We list below the lattice parameter a, band gap and formation energy of 7 crystals of space group P4mm that contain fluorine. None of these numbers is measured: all come from r2SCAN+rVV10 calculations run in the unnamed code.

```
crystal	a (Å)	band gap (eV)	formation energy (eV/atom)
InCuCl2F2	3.583	0.000	-1.545
GeSnPb2F8	4.200	3.853	-2.466
LuCuCl2F2	3.642	1.138	-2.544
YCuCl2F2	3.738	1.329	-2.600
Ca2GeSnF8	4.118	4.129	-3.221
Sr2GeSnF8	4.178	4.085	-3.299
Ba2GeSnF8	4.270	3.933	-3.321
```

Of all the crystals in the table, Ba2GeSnF8 has the largest lattice parameter a, 4.270 Å, and InCuCl2F2 the smallest, 3.583 Å. There is a tendency for the band gap and the lattice parameter a to rise together: crystals with a larger band gap usually have a larger lattice parameter a. Ca2GeSnF8 and GeSnPb2F8 go against this. Although Ca2GeSnF8 has the larger band gap of the two (4.129 eV and 3.853 eV), its lattice parameter a of 4.118 Å is smaller than the 4.200 Å of GeSnPb2F8. A clear trend appears in Ca2GeSnF8 4.118 Å, Sr2GeSnF8 4.178 Å, Ba2GeSnF8 4.270 Å: as one element moves down its group, the lattice parameter a goes up at each step. Splitting the table in two, we find a mean lattice parameter a of 4.191 Å for the 4 crystals that contain germanium and of 3.654 Å for the rest.

Keep in mind that such calculations cannot show whether every one of these crystals can be made, and some are known only on paper.